**Table of density, formation energy, volume per atom and band gap: crystals that contain bromine**

The table lists density, formation energy, volume per atom and band gap for 16 crystals that contain bromine, calculated with rev-vdW-DF2 in CP2K.

<table>
<tr><th>crystal</th><th>density (g/cm³)</th><th>formation energy (eV/atom)</th><th>volume per atom (Å³)</th><th>band gap (eV)</th></tr>
<tr><td>Cs2Ca2BrCl5 (Cmmm)</td><td>3.1</td><td>-2.48</td><td>32.4</td><td>5.0</td></tr>
<tr><td>SrCaBr3Cl (R3m)</td><td>3.6</td><td>-2.41</td><td>30.8</td><td>4.1</td></tr>
<tr><td>K2Ca2BrCl5 (Cmmm)</td><td>2.2</td><td>-2.37</td><td>31.5</td><td>4.3</td></tr>
<tr><td>Cs3RbBr4 (Im-3m)</td><td>4.3</td><td>-2.09</td><td>38.6</td><td>4.1</td></tr>
<tr><td>Cs4Sn4BrCl11 (Pm)</td><td>3.7</td><td>-1.65</td><td>33.1</td><td>2.7</td></tr>
<tr><td>BaGeBr4 (P4/nmm)</td><td>4.6</td><td>-1.64</td><td>32.1</td><td>2.3</td></tr>
<tr><td>Cs4Sn4Br5Cl7 (Pm)</td><td>3.9</td><td>-1.61</td><td>34.8</td><td>2.6</td></tr>
<tr><td>SrCaBrN (P2/m)</td><td>4.0</td><td>-1.59</td><td>22.8</td><td>2.0</td></tr>
<tr><td>K2PdBr4 (P4/mmm)</td><td>3.6</td><td>-1.39</td><td>33.4</td><td>0.9</td></tr>
<tr><td>ZrBr (R-3m)</td><td>5.6</td><td>-1.23</td><td>25.2</td><td>0.0</td></tr>
<tr><td>NaInBr4 (R-3m)</td><td>4.3</td><td>-1.13</td><td>29.7</td><td>0.5</td></tr>
<tr><td>ScNbBr2N2 (P-6m2)</td><td>4.9</td><td>-0.96</td><td>18.2</td><td>0.0</td></tr>
<tr><td>ZrPtAs2Br2 (Pm)</td><td>7.0</td><td>-0.74</td><td>23.4</td><td>0.0</td></tr>
<tr><td>Hg2IBr (I4mm)</td><td>7.5</td><td>-0.50</td><td>33.8</td><td>1.2</td></tr>
<tr><td>WAsBr (P-6m2)</td><td>9.3</td><td>0.18</td><td>20.2</td><td>0.0</td></tr>
<tr><td>WSbBr (P-6m2)</td><td>9.3</td><td>0.36</td><td>22.9</td><td>0.0</td></tr>
</table>

The 5 entries that contain chlorine average 3.7 eV in band gap, against 1.0 eV for all other entries. As formation energy rises, band gap mostly falls. Compare Hg2IBr with ZrBr. With -0.50 eV/atom, Hg2IBr has the higher formation energy (against -1.23 eV/atom), yet its band gap of 1.2 eV is larger than the 0.0 eV of ZrBr.